# Table of net spin moments per atom for crystals of three elements

For 16 crystals of three elements I have put together the net spin moments per atom below. None of these numbers are measured. They come from AM05 calculations run in VASP. The crystal structures themselves had been relaxed beforehand with a different method, PBEsol. The mean atomic mass column did not need any calculation, since it comes straight from the chemical formula.

| crystal | mean atomic mass (u) | net moment per atom (μB) |
|---|---|---|
| Fe9NiPd2 (P4/mmm) | 65 | 2.13 |
| Mn3CuC (Pm-3m) | 48 | 1.29 |
| FeNi2Pt (Pmma) | 92 | 1.18 |
| Mn3Co2Ni7 (P2/m) | 58 | 1.13 |
| Mn3CuN (Pm-3m) | 48 | 1.03 |
| Fe3NiB2 (Fmm2) | 41 | 0.99 |
| HfFe6Ge6 (P6/mmm) | 73 | 0.60 |
| K3MoCl6 (Fm-3m) | 43 | 0.30 |
| CoPdB (Ima2) | 59 | 0.22 |
| TiGaO3 (R3c) | 33 | 0.20 |
| VSiO4 (I4_1md) | 24 | 0.17 |
| Co5Ni3Ge4 (Pmm2) | 63 | 0.06 |
| MnCN2 (P-6m2) | 24 | 0.00 |
| Ti2CoPd (Pmma) | 65 | 0.00 |
| CrPtO2 (C2/m) | 70 | 0.00 |
| Fe2CoPt (P4/mmm) | 91 | 0.00 |

If you sort the crystals by mean atomic mass, the net spin moment per atom jumps around without any clear trend.